Fermi velocity, volume per atom, density and band gap in crystals that contain magnesium

For this comparison I took 11 crystals that contain magnesium and calculated their Fermi velocity, volume per atom, density and band gap with AM05, using VASP 6.6.1.

```
crystal                mean Fermi velocity (×10⁵ m/s)  volume per atom (Å³)  density (g/cm³)  band gap (eV)
MgAuSb (half-Heusler)                           7.013                22.354            8.494          0.000
MgInNi2 (Heusler)                               6.130                14.180            7.510          0.000
MgAgSb (half-Heusler)                           7.229                22.617            6.215          0.000
MgAg (CsCl type)                               12.839                17.786            6.170          0.000
Mg3Au (P-6m2)                                   8.664                20.441            5.481          0.000
MgIn (P4/mmm)                                  12.648                22.539            5.125          0.000
MgCu (CsCl type)                               11.641                15.181            4.805          0.000
MgCuO2 (P-6m2)                                  2.834                10.850            4.585          0.000
MgCuSe2 (P3m1)                                  3.381                23.062            4.424          0.000
LiMgSb (half-Heusler)                           5.916                21.036            4.026          0.000
LiMgSn (half-Heusler)                           8.433                21.651            3.834          0.000
```

MgCuSe2 has the largest volume per atom here (23.062 Å³), while MgCuO2 sits at the other end with 10.850 Å³. There is no obvious pattern connecting the volume per atom with the density in this set.

Density follows directly from two numbers: the mean atomic mass divided by the volume per atom. With the mass in u and the volume in Å³, multiplying by 1.6605 gives the density in g/cm³. I find MgAuSb and MgAgSb close in volume per atom (22.354 Å³ and 22.617 Å³) but well apart in density (8.494 g/cm³ and 6.215 g/cm³). The 3 crystals that contain copper have a mean volume per atom of 16.364 Å³, the others one of 20.326 Å³.